# Computed ionisation energy and band gap for a set of films with (010) faces

Every value in the table below is a calculated one: SIESTA 5.4.2 was used with PBE+D3(BJ) to obtain the ionisation energy and band gap of 17 films with (010) faces. Keep in mind that a different method, PBE, was used to relax the crystal structures before these calculations were done.

| crystal | crystal structure | film | ionisation energy (eV) | band gap (eV) |
|---|---|---|---|---|
| Ga2InN3(010) | Cm | 15.0 Å | 5.1 | 0.774 |
| Ga5Sb2As3(010) | Cm | 8.4 Å | 4.7 | 0.963 |
| Sb4Te5Se(010) | Cm | 8.5 Å | 4.8 | 0.914 |
| SiGeN2O(010) | Cm | 7.5 Å | 6.4 | 1.391 |
| Al2GaAsP2(010) | Imm2 | 17.8 Å | 5.2 | 1.011 |
| Ga2S3(010) | Cc | 6.6 Å | 6.0 | 2.053 |
| GaAlSb2(010) | Pmc2_1 | 7.6 Å | 4.6 | 0.807 |
| ZnSiN2(010) | Pna2_1 | 12.6 Å | 6.0 | 2.597 |
| In5As2P3(010) | Cm | 8.6 Å | 5.0 | 1.179 |
| Ca4LiGaAs4(010) | Cm | 8.5 Å | 3.5 | 0.536 |
| GaIn2Sb2As(010) | Cm | 6.7 Å | 4.6 | 0.414 |
| AlGa2Sb2As(010) | Imm2 | 8.6 Å | 4.6 | 0.818 |
| Al4SbAsP2(010) | Cm | 4.1 Å | 5.5 | 2.009 |
| GaInS3(010) | Cm | 3.8 Å | 5.9 | 2.365 |
| Ga3AlAs4(010) | Cm | 10.2 Å | 4.9 | 0.905 |
| CuAgS(010) | Cmcm | 6.8 Å | 5.0 | 0.777 |
| Al3BP4(010) | Cm | 3.7 Å | 5.6 | 1.764 |

The ionisation energy follows the band gap fairly well here. In most pairs of crystals, the one with the larger band gap also has the higher ionisation energy. Look at Ga5Sb2As3(010) and Ga2InN3(010) to see that the rule is not strict: Ga5Sb2As3(010) has a larger band gap (0.963 eV against 0.774 eV), but a lower ionisation energy (4.7 eV against 5.1 eV).